Calculated outward shift of the neighbours and maximum shift of a host atom of point defects in crystals that contain antimony

Calculations with PET-OMat-S in UPET give the outward shift of the neighbours and maximum shift of a host atom for each of the 10 point defects in crystals that contain antimony in the table.

```
crystal       crystal structure                                                                          defect  mean outward shift of neighbours (Å)  max. shift of a host atom (Å)
Al3Ga2Sb2As3                R3m                              Al-on-Sb antisite (next to 4 Ga), cell of 30 atoms                                -0.128                          0.162
Zr2Co2SbP                   R3m                                             Zr-on-Sb antisite, cell of 24 atoms                                -0.065                          0.070
In3SbAs2                   P3m1                                             In-on-Sb antisite, cell of 24 atoms                                 0.019                          0.075
LaSb                  rock salt                                                    La vacancy, cell of 31 atoms                                 0.053                          0.053
B3SbAs2                    P3m1                               Sb-on-As antisite (site 1 of 2), cell of 24 atoms                                 0.108                          0.148
Al2GaSb2As                 P3m1                     As-on-Al antisite (next to 1 As and 3 Sb), cell of 24 atoms                                 0.117                          0.125
Al4Sb2AsP                    Cm                                              Sb-on-P antisite, cell of 32 atoms                                 0.220                          0.235
Al2SbAs                     R3m                     Sb-on-Al antisite (next to 3 As and 1 Sb), cell of 28 atoms                                 0.265                          0.322
AlSb                     Cmc2_1  Sb-on-Al antisite, +1.2% biaxial strain in the (11-20) plane, cell of 32 atoms                                 0.267                          0.297
ZnSnSb2                   I-42d                                             Sb-on-Zn antisite, cell of 32 atoms                                 0.274                          0.277
```

There is a general trend in the table. When the maximum shift of a host atom is larger, the outward shift of the neighbours is in most cases larger as well. An exception can be seen in the Al-on-Sb antisite in Al3Ga2Sb2As3 and the La vacancy in LaSb. With a maximum shift of a host atom of 0.162 Å against 0.053 Å, the Al-on-Sb antisite in Al3Ga2Sb2As3 has the larger maximum shift of a host atom, and still its outward shift of the neighbours is smaller: -0.128 Å against 0.053 Å for the La vacancy in LaSb. The largest outward shift of the neighbours belongs to the Sb-on-Zn antisite in ZnSnSb2, at 0.274 Å. The smallest outward shift of the neighbours belongs to the Al-on-Sb antisite in Al3Ga2Sb2As3, at -0.128 Å.